### Table of calculated maximum atomic spin moments: crystals that contain niobium

Calculations with LDA in SIESTA were carried out for 15 crystals that contain niobium. The resulting maximum atomic spin moments are summarized in the table. The geometries used here had been obtained beforehand by relaxation with PBEsol. The column of mean atomic masses is given by the formula of each crystal rather than by the calculations.

```
crystal        structure  mean atomic mass (u)  max. spin moment of an atom (μB)
LiNbCrO4          P4_322                  30.8                              2.90
LiNbCoO4          P4_322                  31.8                              2.47
NbVO4              I-4m2                  34.6                              1.60
NbVO4                 Cm                  34.6                              1.55
NbVO4            P-42_1m                  34.6                              1.54
HfNbV2O8              P2                  41.8                              1.40
Nb2VWO8               Pm                  45.7                              1.40
TaNbCr4C6           Pmmm                  46.2                              1.23
TiNbV2O8              Pm                  30.9                              1.20
NbMnP               Pnma                  59.6                              0.78
Nb2Co3Pt3          P-4m2                 118.5                              0.00
NbMoO5              Amm2                  38.4                              0.00
NbCoCu              Imma                  71.8                              0.00
TiNbCu3             I4mm                  66.3                              0.00
Sc2TaNbFe2Ru2       P4mm                  84.7                              0.00
```

A mean maximum atomic spin moment of 1.56 μB is obtained for the 9 crystals that contain oxygen, and one of 0.34 μB for the rest. Across the table, a larger maximum atomic spin moment mostly coincides with a lower mean atomic mass. The tendency does not hold for NbVO4 (I-4m2) and TiNbV2O8. With a maximum atomic spin moment of 1.60 μB, NbVO4 (I-4m2) exceeds TiNbV2O8 (1.20 μB), but its mean atomic mass, 34.6 u, is higher than that of TiNbV2O8, 30.9 u.